Work function and mean nearest-neighbour distance of films that contain platinum

The table below lists work function and mean nearest-neighbour distance for 19 films that contain platinum, calculated with PBEsol in the unnamed code.

<table>
<tr><th>crystal</th><th>crystal structure</th><th>film</th><th>work function (eV)</th><th>mean nearest-neighbour distance (Å)</th></tr>
<tr><td>PdPt4(100)</td><td>C2/m</td><td>12.0 Å</td><td>5.62</td><td>2.68</td></tr>
<tr><td>Ta10CoPtMo8(110)</td><td>–</td><td>9 Å, Pt at the surface</td><td>4.77</td><td>2.66</td></tr>
<tr><td>TiPt3(111)</td><td>–</td><td>9 Å, Pt at the surface</td><td>5.35</td><td>2.63</td></tr>
<tr><td>Ti2Pd3Pt3(111)</td><td>–</td><td>9 Å, Pd at the surface</td><td>5.11</td><td>2.60</td></tr>
<tr><td>HfPtGe2(010)</td><td>Pmn2_1</td><td>11.5 Å</td><td>3.89</td><td>2.60</td></tr>
<tr><td>Cs2Pt3Se2S2(110)</td><td>Fmm2</td><td>11.2 Å</td><td>3.98</td><td>2.59</td></tr>
<tr><td>AlCoAgPt(110)</td><td>F-43m</td><td>4.3 Å</td><td>4.69</td><td>2.54</td></tr>
<tr><td>PtTeSe(010)</td><td>Cm</td><td>5.9 Å</td><td>5.17</td><td>2.51</td></tr>
<tr><td>TiNi2Pt2Mo(010)</td><td>Cm</td><td>8.2 Å</td><td>4.47</td><td>2.51</td></tr>
<tr><td>TiPtSi(010)</td><td>Pnma</td><td>3.8 Å</td><td>4.54</td><td>2.49</td></tr>
<tr><td>Pt4SiGe2Pb(001)</td><td>–</td><td>11 Å, Pb at the surface</td><td>3.88</td><td>2.47</td></tr>
<tr><td>Ti2PtIrSi4(100)</td><td>–</td><td>8 Å, Pt at the surface</td><td>4.49</td><td>2.47</td></tr>
<tr><td>PdPtGe2(100)</td><td>Pmn2_1</td><td>7.3 Å</td><td>4.69</td><td>2.46</td></tr>
<tr><td>Pt4Si2GePb(100)</td><td>–</td><td>7 Å, Pb at the surface</td><td>4.42</td><td>2.44</td></tr>
<tr><td>Pd5PtSi3(010)</td><td>Amm2</td><td>22.2 Å</td><td>4.80</td><td>2.42</td></tr>
<tr><td>Pt2Si(10-10)</td><td>P-62m</td><td>11.2 Å</td><td>5.20</td><td>2.40</td></tr>
<tr><td>NiPtSiGe(100)</td><td>Pmn2_1</td><td>7.0 Å</td><td>4.84</td><td>2.33</td></tr>
<tr><td>Ni2PtSi3(001)</td><td>–</td><td>8 Å, Pt at the surface</td><td>4.74</td><td>2.29</td></tr>
<tr><td>Pd2PtP(010)</td><td>–</td><td>7 Å, Pt at the surface</td><td>5.35</td><td>2.24</td></tr>
</table>

Values of mean nearest-neighbour distance range from 2.24 Å for Pd2PtP(010) to 2.68 Å for PdPt4(100). No clear link between work function and mean nearest-neighbour distance appears in these data.